### Lattice parameter a and formation energy of crystals of space group I-4m2 that contain cobalt

The calculations cover 6 crystals of space group I-4m2 that contain cobalt. They were run with r2SCAN in the unnamed plane-wave code. The table collects the resulting lattice parameter a and formation energy. The mean atomic mass is not a calculated result. It follows directly from the formula.

| crystal | a (Å) | mean atomic mass (u) | formation energy (eV/atom) |
|---|---|---|---|
| VCoB2 | 2.967 | 32.9 | -0.5788 |
| HfCoNiSi2 | 3.734 | 70.5 | -0.7343 |
| NbAl2Co | 3.823 | 51.5 | -0.1826 |
| CaCoNiGe2 | 4.023 | 60.6 | -0.4933 |
| CaCoNiSn2 | 4.339 | 79.0 | -0.2585 |
| La2Ga5In5Co | 4.513 | 96.9 | -0.3292 |

The lattice parameter a is largest for La2Ga5In5Co (4.513 Å). It is smallest for VCoB2 (2.967 Å). The lattice parameter a and the mean atomic mass tend to go together. A larger lattice parameter a mostly comes with a higher mean atomic mass. One exception is NbAl2Co against HfCoNiSi2. NbAl2Co has the larger lattice parameter a (3.823 Å against 3.734 Å). Yet its mean atomic mass is lower: 51.5 u against 70.5 u.